Change in volume per atom, distance to the site's neighbours and density of states near the Fermi level in a set of point defects in crystals that contain magnesium

This table reports calculated change in volume per atom, distance to the site's neighbours and density of states near the Fermi level for 11 point defects in crystals that contain magnesium. The calculations were made with PBE in GPAW.

| crystal | crystal structure | defect | change in volume (%) | mean distance to neighbours (Å) | DOS within 0.4 eV of the Fermi level (states/eV per atom) |
|---|---|---|---|---|---|
| MgFeB4 | P6/mmm | Mn-doped, cell of 24 atoms | −2.879 | 2.42 | 0.4 |
| Mg5In2 | C2/m | 25% Ga | −2.607 | 2.97 | 0.4 |
| MgAl2Cu | Cmcm | 25% Ni | −1.199 | 2.56 | 0.3 |
| MgAl2Ir | Heusler | Cu-doped, cell of 32 atoms | −0.907 | 2.58 | 0.3 |
| MgAlAg2 | Heusler | Au-doped, cell of 32 atoms | −0.038 | 2.80 | 0.2 |
| MgCuAs | P4/nmm | Be-doped, cell of 24 atoms | −0.036 | 2.74 | 0.1 |
| LiMg2Pt | R-3m | 25% Pd, +2% biaxial strain in the (111) plane | 0.285 | 2.83 | 0.4 |
| MgAg | CsCl type | In-doped, cell of 32 atoms | 0.538 | 2.93 | 0.3 |
| MgCu4Sn | F-43m | Bi-doped, cell of 24 atoms | 1.650 | 3.03 | 0.2 |
| Li2Mg3As2S | P4/mmm | Sb-doped, cell of 32 atoms | 2.186 | 2.91 | 0.2 |
| Mg2Au3 | P-3m1 | 25% Pb | 4.184 | 3.21 | 0.3 |

Crystals with a larger distance to the site's neighbours mostly have a larger change in volume per atom as well. Compared with Be-doped MgCuAs, Mg5In2 with 25% Ga has a larger distance to the site's neighbours, 2.97 Å against 2.74 Å. Its change in volume per atom, however, is smaller: −2.607 % for Mg5In2 with 25% Ga and −0.036 % for Be-doped MgCuAs. Mg2Au3 with 25% Pb has the largest change in volume per atom in the table, at 4.184 %, while Mn-doped MgFeB4 has the smallest, at −2.879 %.